Density of states near the Fermi level and mean nearest-neighbour distance of single layers

The following 7 single layers were calculated with LDA in Quantum ESPRESSO, and the table reports their density of states near the Fermi level and mean nearest-neighbour distance.

\begin{tabular}{lrr}
\hline
crystal & DOS within 0.2 eV of the Fermi level (states/eV per atom) & mean nearest-neighbour distance (Å) \\
\hline
NbTeSe & 1.04 & 2.635 \\
Al2GePbI2 & 0.32 & 2.797 \\
Ge2Se3S & 0.29 & 2.466 \\
Ga2TeSe2 & 0.28 & 2.577 \\
B2TeC & 0.26 & 1.782 \\
Ti2Se3S & 0.26 & 2.440 \\
Re2SeS3 & 0.24 & 2.388 \\
\hline
\end{tabular}

The mean nearest-neighbour distance is largest for Al2GePbI2 and smallest for B2TeC, with values of 2.797 Å and 1.782 Å respectively. Taken as a whole, the entries with a larger mean nearest-neighbour distance also show a higher density of states near the Fermi level in most cases. Al2GePbI2 and NbTeSe run counter to this tendency. Al2GePbI2 has the larger mean nearest-neighbour distance of the two, 2.797 Å against 2.635 Å, but a lower density of states near the Fermi level, 0.32 states/eV per atom against 1.04 states/eV per atom.